For 8 crystals that contain zirconium we computed the bulk modulus, Young's modulus and elastic constant C11 with MACE-MPA-0+D3(BJ) in MACE 0.3.16, and the results are collected in the table.

```
crystal	structure	bulk modulus (GPa)	Young's modulus (GPa)	C11 (GPa)
CaZrAl2O6	P4/mmm	200.32	336	372.08
BaSrZr2O6	Fm-3m	159.12	227	316.06
Ba2SrZrTi2O9	P-3m1	167.47	250	303.95
BaZrAl2O6	P4/mmm	183.03	289	302.97
Ba2ZrTiO6	Fm-3m	160.38	236	285.80
Sr2ZrPdO6	Fm-3m	145.78	176	283.36
ZrPdSn	half-Heusler	129.02	127	183.30
Zr2Se3S	P3m1	34.40	56	116.01
```

There is a tendency in the table: a higher bulk modulus mostly comes with a higher elastic constant C11. Compare BaZrAl2O6 with BaSrZr2O6. Although BaZrAl2O6 has a higher bulk modulus (183.03 GPa versus 159.12 GPa), its elastic constant C11 is lower (302.97 GPa versus 316.06 GPa). The highest elastic constant C11 belongs to CaZrAl2O6 (372.08 GPa), the lowest elastic constant C11 to Zr2Se3S (116.01 GPa).